### Films that contain chlorine: calculated mean nearest-neighbour distance and minimum direct gap

Below are 8 films that contain chlorine. Their mean nearest-neighbour distance and minimum direct gap come from PBE calculations carried out in GPAW 26.7.0.

| crystal | crystal structure | film | mean nearest-neighbour distance (Å) | minimum direct gap (eV) |
|---|---|---|---|---|
| GaCuAsCl(010) | Cc | 11.8 Å | 2.324 | 0.85 |
| CuCl(10-10) | wurtzite | 13.2 Å | 2.294 | 1.10 |
| CsAg2Cl3(001) | – | 11 Å, Ag at the surface | 2.916 | 1.40 |
| KCdCl3(010) | Pnma | 8.1 Å | 2.613 | 3.66 |
| Na3BrCl2(11-20) | P-6m2 | 6.0 Å | 2.725 | 4.00 |
| K3BrCl2(11-20) | P-6m2 | 8.9 Å | 3.065 | 4.18 |
| K2BrCl(11-20) | R-3m | 4.6 Å | 3.037 | 4.22 |
| BaBrCl(100) | P4/nmm | 9.9 Å | 3.150 | 4.77 |

BaBrCl(100) has the largest mean nearest-neighbour distance in the table, 3.150 Å, and CuCl(10-10) the smallest, 2.294 Å. Crystals with a larger minimum direct gap mostly have a larger mean nearest-neighbour distance as well. The tendency does not hold for CuCl(10-10) and GaCuAsCl(010). Although CuCl(10-10) has the larger minimum direct gap, 1.10 eV compared with 0.85 eV, its mean nearest-neighbour distance of 2.294 Å is smaller than the 2.324 Å of GaCuAsCl(010).